I ran AM05 calculations in SIESTA for 8 crystals of four elements and collected their density, formation energy and volume per atom in the table below. I derived the mean atomic mass from each formula. It is not an output of the calculations.

```
crystal             density (g/cm³)  formation energy (eV/atom)  volume per atom (Å³)  mean atomic mass (u)
HfNbW2O8 (P2/m)                 9.1                     -2.3897                  11.6                 63.92
NaLu2CuO4 (I-4m2)               8.3                     -2.5141                  12.6                 62.56
CrInCN (P4/mmm)                 7.1                      0.7558                  11.2                 48.21
Zn4Te2SeS (C2/m)                6.6                     -0.2829                  19.6                 78.47
Sr2TaSnO6 (P4/mmm)              6.6                     -2.5970                  14.4                 57.09
TiPbSO2 (P4mm)                  6.4                     -1.9040                  16.7                 63.83
YScInN3 (P3m1)                  6.3                     -1.3579                  12.8                 48.45
CsRbCd2Br6 (Fm-3m)              4.5                     -1.3540                  34.2                 92.26
```

Of all entries, HfNbW2O8 shows the highest density (9.1 g/cm³), while CsRbCd2Br6 shows the lowest density (4.5 g/cm³). Crystals with a higher density tend to have a smaller volume per atom, though not in every case. Not every crystal fits. Compared with YScInN3, Zn4Te2SeS has a higher density (6.6 g/cm³ versus 6.3 g/cm³) but a larger volume per atom (19.6 Å³ versus 12.8 Å³). I attribute the higher density of Zn4Te2SeS to mean atomic mass alone. At 78.47 u against 48.45 u for YScInN3, the heavier atoms more than offset the larger volume per atom.

These results say nothing about whether each crystal can be made. Some of the listed ones exist only on paper.